Calculated values of density, transverse speed of sound and shear modulus for 12 crystals of space group Pm-3m follow. Method: PBE. Program: SIESTA.

```
crystal  density (g/cm³)  transverse speed of sound (km/s)  shear modulus (GPa)
La3AlN             5.647                              2.79                   44
Sc3InB             4.181                              3.68                   57
Li4I3Br            3.948                              1.97                   15
Li4IBr3            3.629                              2.18                   17
Na4Br3F            2.933                              2.11                   13
K4HBr3             2.315                              1.81                    8
Mg3GaP             2.445                              2.79                   19
Ba4Se3S            4.667                              2.21                   23
Cs3KCl4            2.912                              1.68                    8
Sc3GaC             3.987                              4.67                   87
Sc3TlC             6.147                              3.68                   83
Hf4CN3            13.293                              3.66                  178
```

As a rule, the density is higher where the shear modulus is higher. Against this, Sc3GaC has a higher shear modulus than La3AlN (87 GPa against 44 GPa) but a lower density (3.987 g/cm³ against 5.647 g/cm³).

The same reversal holds for Mg3GaP relative to Li4I3Br: a higher shear modulus (19 GPa against 15 GPa) together with a lower density (2.445 g/cm³ against 3.948 g/cm³). Crystals that contain carbon (3 in the table) average 7.809 g/cm³ in density, the remaining ones 3.631 g/cm³. The highest density belongs to Hf4CN3 (13.293 g/cm³), the lowest density to K4HBr3 (2.315 g/cm³).

Compared with measurement, PBE usually gives slightly larger volumes and hence slightly lower densities.